Below are 13 crystals that contain caesium with their maximum zone-centre phonon frequency without LO shift and mean nearest-neighbour distance, each calculated with PET-OMat-S using UPET.

| crystal | structure | max. phonon at Γ, no LO shift (cm⁻¹) | mean nearest-neighbour distance (Å) |
|---|---|---|---|
| CsCuMoS4 | F-43m | 502.70 | 2.50 |
| CsMo2O6 | Fd-3m | 502.38 | 2.09 |
| CsLiSnN2 | P-4m2 | 509.88 | 2.33 |
| CsSrH3 | cubic perovskite | 987.90 | 2.65 |
| Cs2MnTlF6 | Fm-3m | 412.27 | 2.32 |
| Cs2SnI6 | Fm-3m | 147.21 | 3.21 |
| Cs2Ba3Sr3 | R3m | 70.23 | 4.41 |
| CsYAg8 | C2/m | 154.26 | 2.91 |
| Cs2BaSi4 | Ima2 | 482.82 | 2.89 |
| CsLiPb2Cl6 | P4/mmm | 249.18 | 3.05 |
| Cs2Sn2Br3Cl3 | P-4m2 | 183.33 | 3.10 |
| CsCu2Br3 | Cmcm | 170.36 | 2.69 |
| Cs2SnI5Cl | I4mm | 245.69 | 3.10 |

In this table, CsSrH3 has the highest maximum zone-centre phonon frequency without LO shift, at 987.90 cm⁻¹, and Cs2Ba3Sr3 the lowest, at 70.23 cm⁻¹. Crystals with a higher maximum zone-centre phonon frequency without LO shift mostly have a smaller mean nearest-neighbour distance, though the trend is not strict. Compare CsSrH3 and CsMo2O6. The maximum zone-centre phonon frequency without LO shift is higher for CsSrH3 (987.90 cm⁻¹ against 502.38 cm⁻¹), but the mean nearest-neighbour distance of CsSrH3 is larger (2.65 Å against 2.09 Å), contrary to the trend.